MACE calculations with MACE-MPA-0 gave the minimum optical phonon frequency, density and maximum zone-centre phonon frequency without LO shift of the 7 crystals that contain scandium tabulated below. The mean atomic mass is not calculated but follows from the formula.

```
crystal,min. optical phonon at Γ (cm⁻¹),mean atomic mass (u),density (g/cm³),"max. phonon at Γ, no LO shift (cm⁻¹)"
SrSc2TiO6 (P4/mmm),-327.87,32,4.1,789.3
La2ScAl3O9 (Cmmm),-264.14,37,5.7,774.7
YScO3 (I4/mcm),-245.33,36,4.8,788.8
YSc2GaN4 (C2/m),-175.48,38,5.2,678.6
ScGaN2 (P4/mmm),-46.73,36,5.5,461.9
Sc2FeGe2Sn4 (I4/mmm),23.41,85,6.5,230.3
Sc3Zn2InO8 (Cm),82.02,36,4.7,640.0
```

Minimum optical phonon frequency and maximum zone-centre phonon frequency without LO shift tend to run opposite ways: a higher minimum optical phonon frequency mostly means a lower maximum zone-centre phonon frequency without LO shift. YScO3 and La2ScAl3O9 run against the tendency. YScO3 has the higher minimum optical phonon frequency, -245.33 cm⁻¹ against -264.14 cm⁻¹, yet the higher maximum zone-centre phonon frequency without LO shift, 788.8 cm⁻¹ against 774.7 cm⁻¹.

The highest maximum zone-centre phonon frequency without LO shift belongs to SrSc2TiO6 (789.3 cm⁻¹), the lowest maximum zone-centre phonon frequency without LO shift to Sc2FeGe2Sn4 (230.3 cm⁻¹). Crystals that contain oxygen (4 in the table) average 748.2 cm⁻¹ in maximum zone-centre phonon frequency without LO shift, the remaining ones 456.9 cm⁻¹.

In the phonon frequency table, a negative value stands for an imaginary frequency, which indicates that the structure is unstable in this form.